## Results for films that contain oxygen: ionisation energy, mean nearest-neighbour distance and surface energy

For this report I calculated the ionisation energy, mean nearest-neighbour distance and surface energy of 7 films that contain oxygen with PBEsol+D3, using SIESTA 5.4.2, and the results are collected in the table.

```
crystal,crystal structure,film,ionisation energy (eV),mean nearest-neighbour distance (Å),surface energy (J/m²)
LaAuO2(11-20),R-3m,3.9 Å,4.50,2.050,1.0
GeO2(0001),P3_121,7.5 Å,8.12,1.781,1.1
In2Ge2O7(110),C2/m,16.0 Å,7.29,1.847,1.2
CdO(11-20),wurtzite,7.2 Å,6.01,2.142,1.2
In2O3(0001),R-3c,4.8 Å,5.80,2.049,1.5
La2O3(10-11),P-3m1,8.9 Å,2.07,2.282,1.6
Si2N2O(010),Cmc2_1,11.1 Å,6.66,1.663,2.5
```

At the top of the range for mean nearest-neighbour distance is La2O3(10-11) with 2.282 Å, and at the bottom is Si2N2O(010) with 1.663 Å. There is a rough trend in the table. The crystals with a larger mean nearest-neighbour distance usually have a lower ionisation energy. I noticed at least one case that does not fit. With 1.781 Å, the mean nearest-neighbour distance of GeO2(0001) is larger than the 1.663 Å of Si2N2O(010), but the ionisation energy of GeO2(0001) is higher, at 8.12 eV against 6.66 eV.